# Table of ionisation energy, minimum direct gap and electron affinity for films with (11-20) faces

The table lists the ionisation energy, minimum direct gap and electron affinity of 9 films with (11-20) faces, all calculated with LDA in CP2K 2026.2. All structures here are relaxed beforehand with HSE06.

| crystal | crystal structure | film | ionisation energy (eV) | minimum direct gap (eV) | electron affinity (eV) |
|---|---|---|---|---|---|
| Mg2ZnCdO4(11-20) | P3m1 | 5.0 Å | 5.737 | 1.535 | 4.21 |
| Ga4InP5(11-20) | R3m | 5.9 Å | 5.559 | 0.612 | 5.09 |
| SnPb3O6(11-20) | R-3 | 5.9 Å | 5.520 | 1.441 | 4.10 |
| Zn3HgS4(11-20) | P3m1 | 7.7 Å | 6.109 | 1.812 | 4.30 |
| Zn2Cd3Te3S2(11-20) | R3m | 4.3 Å | 5.820 | 2.236 | 3.58 |
| Al2Ga3SbP4(11-20) | R3m | 5.9 Å | 5.284 | 0.181 | 5.10 |
| ZrZnN2(11-20) | P3m1 | 4.9 Å | 4.531 | 1.736 | 2.88 |
| Y2ZnNiO6(11-20) | R-3 | 10.9 Å | 6.479 | 0.495 | 5.99 |
| InBiO3(11-20) | R3c | 11.7 Å | 6.456 | 2.460 | 4.11 |

The minimum direct gap ranges from 0.181 eV for Al2Ga3SbP4(11-20) to 2.460 eV for InBiO3(11-20). The minimum direct gap and the electron affinity mostly move in opposite directions in this table. Compare Zn3HgS4(11-20) and SnPb3O6(11-20). The minimum direct gap of Zn3HgS4(11-20) is larger, 1.812 eV against 1.441 eV, but its electron affinity is larger: 4.30 eV against 4.10 eV. Compare also InBiO3(11-20) and ZrZnN2(11-20): the minimum direct gap is 2.460 eV for InBiO3(11-20) and 1.736 eV for ZrZnN2(11-20), so InBiO3(11-20) has the larger minimum direct gap. The electron affinity, however, is larger for InBiO3(11-20) (4.11 eV) than for ZrZnN2(11-20) (2.88 eV).